Using VASP with r2SCAN, we computed the maximum atomic spin moment and volume per atom of 6 crystals of three elements, and the table reports the results.

```
crystal    structure  max. spin moment of an atom (μB)  volume per atom (Å³)
Ni20Sn3B6      Fm-3m                             0.054                 10.22
Fe4Co5Ni      P4/mmm                             2.996                 11.25
Ta2CoO6     P4_2/mnm                             2.688                 11.45
MnAlNi2      Heusler                             3.714                 11.97
LiErHg2      Heusler                             2.780                 21.85
MnCdS2            Cm                             4.357                 23.51
```

The values of the volume per atom span a range between Ni20Sn3B6, at 10.22 Å³, and MnCdS2, at 23.51 Å³. A larger maximum atomic spin moment is mostly accompanied by a larger volume per atom in this set, though not in every case. An example that departs from the trend is Fe4Co5Ni. Its maximum atomic spin moment of 2.996 μB lies above the 2.688 μB of Ta2CoO6, yet its volume per atom is smaller: 11.25 Å³ against 11.45 Å³. Taking only the 3 crystals that contain nickel, the mean volume per atom comes to 11.15 Å³. Over all other entries it is 18.94 Å³.